### Results for films with (110) faces: minimum direct gap and electron affinity

For 9 films with (110) faces, I calculated the minimum direct gap and electron affinity with PBEsol, using VASP 6.6.1. The values are collected below. The crystal structures had been relaxed with PBE before these calculations.

```
crystal	crystal structure	film	minimum direct gap (eV)	electron affinity (eV)
NbBO4(110)	I4_1/amd	6.7 Å	2.70	5.25
BAs(110)	zinc blende	10.2 Å	1.53	4.83
Sb4Te3Se3(110)	C2/m	14.0 Å	0.60	4.44
GaAs(110)	zinc blende	22.4 Å	0.50	4.40
InAs(110)	zinc blende	8.8 Å	0.76	4.17
AlAgSe2(110)	I-42d	8.5 Å	1.74	4.15
ZnBeO2(110)	I-42d	9.1 Å	2.72	3.77
ScAlN2(110)	P4/mmm	6.5 Å	1.20	2.49
C(110)	diamond	12.6 Å, H-capped	2.10	0.92
```

Of the crystals listed, ZnBeO2(110) has the largest minimum direct gap, at 2.72 eV, while GaAs(110) has the smallest, at 0.50 eV. I see no clear relation between the electron affinity and the minimum direct gap in this table.